Each row of the table is one of 12 point defects in crystals that contain tantalum. The density of states near the Fermi level and maximum shift of a host atom are given for each. The calculations used PBEsol and were run in VASP.

| crystal | crystal structure | defect | DOS within 0.4 eV of the Fermi level (states/eV per atom) | max. shift of a host atom (Å) |
|---|---|---|---|---|
| YTaW4 | F-43m | Ta-on-W antisite, cell of 24 atoms | 0.51 | 0.02 |
| Ti2TaNbB8 | Pmmm | H interstitial, cell of 25 atoms | 0.26 | 0.03 |
| TaNbVN3 | P3m1 | Nb-on-V antisite, cell of 24 atoms | 0.14 | 0.04 |
| HfTaC2 | R-3m | Hf vacancy, cell of 27 atoms | 0.21 | 0.08 |
| Ba3Ti2TaO9 | P4/mmm | O vacancy (site 2 of 4), cell of 29 atoms | 0.27 | 0.09 |
| TaVN2 | P-6 | V vacancy (site 2 of 3), cell of 35 atoms | 0.29 | 0.09 |
| Ta3Nb2C5 | C2/m | C vacancy (site 2 of 3), cell of 29 atoms | 0.35 | 0.09 |
| TaN | P-62m | N vacancy, cell of 35 atoms | 0.19 | 0.11 |
| TaNb2N3 | P-6m2 | O interstitial, +1.5% biaxial strain in the (0001) plane, cell of 25 atoms | 0.07 | 0.12 |
| Ta2VC3 | P-3m1 | V-on-Ta antisite, cell of 24 atoms | 0.40 | 0.12 |
| CaTaFe4 | F-43m | Ta vacancy, cell of 23 atoms | 1.02 | 0.49 |
| HfTaSi2 | R-3m | Si interstitial, cell of 29 atoms | 0.49 | 0.94 |

In this table, knowing the density of states near the Fermi level of a crystal tells you little about its maximum shift of a host atom. The two are not clearly linked.